### Crystals of space group P4mm: calculated densities of states near the Fermi level

For 15 crystals of space group P4mm, the densities of states near the Fermi level were calculated with PBE+D3(BJ), using Quantum ESPRESSO 7.5. The results are given in the table below. The mean atomic mass is given by the formula of each crystal and does not come from the calculations.

```
crystal    mean atomic mass (u)  DOS within 0.2 eV of the Fermi level (states/eV per atom)
AgPO2                      42.7                                                       0.11
AuSbBr2F2                  86.1                                                       0.14
InAgCl2F2                  55.3                                                       0.19
CuBiO2                     76.1                                                       0.19
ZnCuSn2O4                  53.8                                                       0.22
AuSbS2                     95.7                                                       0.23
CuSbSe2                    85.8                                                       0.24
CuSn3O4                    60.5                                                       0.26
In2BiSb                   140.1                                                       0.27
InCuO2                     52.6                                                       0.30
GaCuO2                     41.3                                                       0.36
GaHgO2                     75.6                                                       0.37
GaInO2                     54.1                                                       0.43
InAuO2                     85.9                                                       0.58
HgBiO2                    110.4                                                       1.02
```

No clear connection between the mean atomic mass and the density of states near the Fermi level can be seen among these crystals. Averaged over the 3 crystals that contain bismuth, the density of states near the Fermi level is 0.49 states/eV per atom. For the remaining crystals the mean is 0.29 states/eV per atom. Among these crystals, the density of states near the Fermi level of HgBiO2 is the highest, at 1.02 states/eV per atom. That of AgPO2 is the lowest, at 0.11 states/eV per atom. For AuSbBr2F2 and InAuO2, the mean atomic mass is nearly equal (86.1 u and 85.9 u), while the density of states near the Fermi level differs markedly (0.14 states/eV per atom and 0.58 states/eV per atom).